### Calculated mean nearest-neighbour distance and density of states near the Fermi level of crystals that contain carbon

The table lists the mean nearest-neighbour distance and density of states near the Fermi level of 11 crystals that contain carbon, calculated with GFN1-xTB in tblite 0.8.0. The mean atomic mass is fixed by the formula of each crystal.

| crystal | structure | mean nearest-neighbour distance (Å) | DOS within 0.2 eV of the Fermi level (states/eV per atom) | mean atomic mass (u) |
|---|---|---|---|---|
| Si3Ge3PbC | R3m | 2.228 | 0.22 | 65.17 |
| Ge7C | P3m1 | 2.333 | 0.12 | 65.05 |
| TaSi4Ge3C2 | R3m | 2.159 | 0.40 | 53.52 |
| NbSi3Ge2C2 | Cm | 2.101 | 0.80 | 43.31 |
| TaSi3C4 | Cm | 1.809 | 0.54 | 39.16 |
| Si5Ge3C2 | I-4m2 | 2.194 | 0.08 | 38.23 |
| GeSiC2 | C2/m | 1.781 | 0.21 | 31.18 |
| NbSi4C5 | I-4m2 | 1.941 | 0.46 | 26.53 |
| AgC6 | P6/mmm | 1.685 | 0.37 | 25.71 |
| Si3GeC4 | Pm | 1.809 | 0.35 | 25.62 |
| Si2C | P-3m1 | 2.000 | 0.59 | 22.73 |

In general, the mean nearest-neighbour distance is larger where the mean atomic mass is higher. GeSiC2 and Si2C are one exception to this tendency: GeSiC2 has the higher mean atomic mass (31.18 u against 22.73 u), yet its mean nearest-neighbour distance is smaller (1.781 Å against 2.000 Å). The values of mean nearest-neighbour distance span from 2.333 Å for Ge7C down to 1.685 Å for AgC6.